This table contains longitudinal speed of sound and minimum optical phonon frequency of 11 crystals of space group R-3 that contain oxygen. The values come from PBEsol calculations run in the unnamed plane-wave code.

```
crystal    longitudinal speed of sound (km/s)  min. optical phonon at Γ (cm⁻¹)
Li2TaNbO6                               6.801                              -93
La2HfPbO6                               4.451                               77
La2SnPbO6                               4.496                               78
CaLa2SiO6                               6.172                               86
LuGaO3                                  5.677                              120
Li2NbSbO6                               7.404                              123
MgSnO3                                  6.748                              153
ScGaO3                                  7.806                              169
MgGeO3                                  7.907                              197
TeSeO6                                  6.696                              207
MgSiO3                                  9.833                              279
```

MgSiO3 has the highest longitudinal speed of sound, at 9.833 km/s. La2HfPbO6 has the lowest, at 4.451 km/s. Crystals with a higher minimum optical phonon frequency tend to have a higher longitudinal speed of sound as well. Compared with Li2TaNbO6, LuGaO3 has a higher minimum optical phonon frequency (120 cm⁻¹ against -93 cm⁻¹) but a lower longitudinal speed of sound (5.677 km/s against 6.801 km/s), contrary to the tendency. Likewise, TeSeO6 has a higher minimum optical phonon frequency than Li2NbSbO6 (207 cm⁻¹ against 123 cm⁻¹) and yet a longitudinal speed of sound that is lower (6.696 km/s against 7.404 km/s). Averaged over the 3 entries that contain lanthanum, the longitudinal speed of sound is 5.040 km/s, compared with 7.359 km/s for the rest. Table note: a negative phonon frequency is an imaginary frequency. Its presence means the structure is not stable in this form.